Point defects in crystals that contain gallium: outward shift of the neighbours, maximum gap near the Fermi level and defect formation energy

I ran PBE calculations in VASP for 9 point defects in crystals that contain gallium, and the table collects the resulting outward shift of the neighbours, maximum gap near the Fermi level and defect formation energy.

```
crystal     crystal structure                                                                  defect  mean outward shift of neighbours (Å)  max. gap near the Fermi level (eV)  defect formation energy (eV)
GaInCdO4                 Imma                                            In vacancy, cell of 27 atoms                                   0.2                               0.895                         7.974
GaN                  wurtzite  Ga vacancy, +4.5% biaxial strain in the (0001) plane, cell of 35 atoms                                   0.3                               0.633                         5.705
AgGaS2                  I-42d                                            Ga vacancy, cell of 31 atoms                                   0.0                               1.064                         4.259
Al2Ga3InN6               P3m1                               N vacancy (site 1 of 6), cell of 35 atoms                                   0.0                               1.077                         3.408
AlGa2As2P               I-4m2                                     As-on-Al antisite, cell of 30 atoms                                   0.1                               0.532                         2.328
Al5GaAs6                 Pmm2                       As-on-Al antisite (site 1 of 3), cell of 24 atoms                                   0.1                               0.221                         2.169
GaInAs2                   R3m                    As vacancy (next to 1 Ga and 3 In), cell of 27 atoms                                  −0.2                               0.283                         1.988
Ga3AlAs4                 P3m1                       Al-on-Ga antisite (site 2 of 3), cell of 32 atoms                                   0.0                               0.469                        −0.279
ZnGaTlO4                  R3m                                     Ga-on-Tl antisite, cell of 28 atoms                                  −0.2                               0.372                        −2.511
```

The outward shift of the neighbours and the defect formation energy largely move in step: the larger the one, the higher the other, as a rule. The tendency does not hold for the As-on-Al antisite in Al5GaAs6 compared with the Ga vacancy in AgGaS2. Although the outward shift of the neighbours of the As-on-Al antisite in Al5GaAs6 is larger (0.1 Å against 0.0 Å), its defect formation energy, 2.169 eV, is lower than the 4.259 eV of the Ga vacancy in AgGaS2. The defect formation energies range from −2.511 eV for the Ga-on-Tl antisite in ZnGaTlO4 up to 7.974 eV for the In vacancy in GaInCdO4. The defects are neutral, and their energies are for atoms exchanged with the pure elements.